Calculated density and volume per atom for crystals of space group Pm-3m that contain nitrogen

Here are 10 crystals of space group Pm-3m that contain nitrogen with their density and volume per atom. These values come from PBE calculations run in VASP. Keep in mind that the mean atomic mass comes from the formula, not from the calculations.

| crystal | density (g/cm³) | mean atomic mass (u) | volume per atom (Å³) |
|---|---|---|---|
| Be6N | 1.60 | 9.7 | 10.1 |
| B3N2 | 2.67 | 12.1 | 7.5 |
| Al3N2 | 2.87 | 21.8 | 12.6 |
| Si3N2 | 2.80 | 22.5 | 13.3 |
| Be3SbN | 4.96 | 32.6 | 10.9 |
| Ga3N2 | 5.39 | 47.4 | 14.6 |
| HfAl3N | 6.22 | 54.7 | 14.6 |
| Ge4N | 5.83 | 60.9 | 17.4 |
| ZrTa3N4 | 12.85 | 86.3 | 11.2 |
| La3N2 | 6.37 | 88.9 | 23.2 |

- The volume per atom ranges from 7.5 Å³ for B3N2 up to 23.2 Å³ for La3N2.
- On the whole, volume per atom and mean atomic mass rise together here. Where the volume per atom is larger, the mean atomic mass is usually higher as well.
- Compare Ga3N2 with ZrTa3N4. Although Ga3N2 has the larger volume per atom, 14.6 Å³ against 11.2 Å³, its mean atomic mass of 47.4 u is lower than that of ZrTa3N4, 86.3 u.
- Take B3N2 7.5 Å³, Al3N2 12.6 Å³, Ga3N2 14.6 Å³. Only one element changes, moving down the periodic table, and the volume per atom goes up at each step.